The table below lists the Young's modulus, elastic constant C44 and density of states near the Fermi level of 6 crystals that contain caesium, as calculated with PBEsol in GPAW.

| crystal | structure | Young's modulus (GPa) | C44 (GPa) | DOS within 0.2 eV of the Fermi level (states/eV per atom) |
|---|---|---|---|---|
| Cs2WI6 | Fm-3m | 17.03 | 8.87 | 1.061 |
| CsCdSb | P4/nmm | 26.49 | 6.38 | 0.100 |
| CsCdI3 | cubic perovskite | 27.31 | 8.67 | 0.346 |
| CsHgCl3 | cubic perovskite | 32.75 | 9.83 | 0.123 |
| CsBi | P4/mmm | 47.51 | 21.01 | 0.432 |
| Cs2CdPbH6 | Fm-3m | 50.40 | 22.96 | 0.109 |

The Young's modulus ranges from 17.03 GPa for Cs2WI6 to 50.40 GPa for Cs2CdPbH6. As a rule, the crystals with the higher Young's modulus are also those with the higher elastic constant C44. This does not hold for CsCdSb and Cs2WI6. The Young's modulus of CsCdSb is higher (26.49 GPa against 17.03 GPa), but its elastic constant C44 is lower (6.38 GPa against 8.87 GPa).